Crystals of space group I4/mcm, computed shear modulus and volume per atom

The following table contains the shear modulus and volume per atom of 11 crystals of space group I4/mcm. All values are calculated, using PET-OMat-S in UPET 0.3.1.

| crystal | shear modulus (GPa) | volume per atom (Å³) |
|---|---|---|
| CrFe4SiB2 | 117 | 9.77 |
| Fe5SnB2 | 74 | 11.42 |
| CrCdF4 | 32 | 13.41 |
| CoMo2 | 93 | 13.99 |
| AlPd3 | 45 | 14.93 |
| Mg2Ni | 29 | 17.08 |
| In2Ni | 21 | 19.04 |
| Tl2Pt | 18 | 23.53 |
| PtPb2 | 13 | 24.48 |
| Th2Zn | 25 | 27.16 |
| Th2Ag | 18 | 28.27 |

The largest volume per atom in the table belongs to Th2Ag, at 28.27 Å³. The smallest belongs to CrFe4SiB2, at 9.77 Å³. On the whole, the volume per atom is smaller where the shear modulus is higher, though the tendency is not strict. Comparing Th2Zn with Tl2Pt gives a counterexample. The shear modulus is higher for Th2Zn (25 GPa against 18 GPa), while the volume per atom is larger (27.16 Å³ against 23.53 Å³).